### Computed change in volume per atom, distance to the site's neighbours and maximum gap near the Fermi level of point defects in crystals that contain silicon

The table below lists the change in volume per atom, distance to the site's neighbours and maximum gap near the Fermi level of 10 point defects in crystals that contain silicon. All values were calculated with GFN1-xTB in tblite.

```
crystal	crystal structure	defect	change in volume (%)	mean distance to neighbours (Å)	max. gap near the Fermi level (eV)
Si7Ge	R3m	As-doped, +1% biaxial strain in the (0001) plane, cell of 32 atoms	-0.1	2.471	0.2
Si5Ge3	Cm	Ga-doped, cell of 32 atoms	0.7	2.523	0.2
Si2Ge	Cm	12.5% P	-2.5	2.402	0.2
SiGe	P-6m2	In-doped, cell of 36 atoms	0.4	2.697	0.3
Si4Ge5Sn	Cm	Ga-doped, cell of 30 atoms	0.8	2.538	0.3
Si3Ge2	R3m	5.56% B	-3.2	2.138	0.3
SiC3	P3m1	As-doped, cell of 36 atoms	0.5	1.997	0.8
SiC	Imm2	Ga-doped, −3% biaxial strain in the (110) plane, cell of 32 atoms	0.8	2.029	1.1
Si7SnC8	F-43m	In-doped, cell of 32 atoms	2.0	2.231	1.8
Si5SnC6	Cm	Al-doped, cell of 24 atoms	1.0	2.035	2.6
```

Broadly, the change in volume per atom follows the maximum gap near the Fermi level: a larger maximum gap near the Fermi level mostly goes with a larger change in volume per atom. One exception is Si3Ge2 with 5.56% B. Its maximum gap near the Fermi level is larger than that of Ga-doped Si5Ge3 (0.3 eV against 0.2 eV), yet its change in volume per atom is smaller (-3.2 % against 0.7 %). For the 3 crystals that contain tin, the mean change in volume per atom comes to 1.3 %. The remaining crystals give a mean of -0.5 %. Of the crystals listed, In-doped Si7SnC8 has the largest change in volume per atom, at 2.0 %, and Si3Ge2 with 5.56% B has the smallest change in volume per atom, at -3.2 %.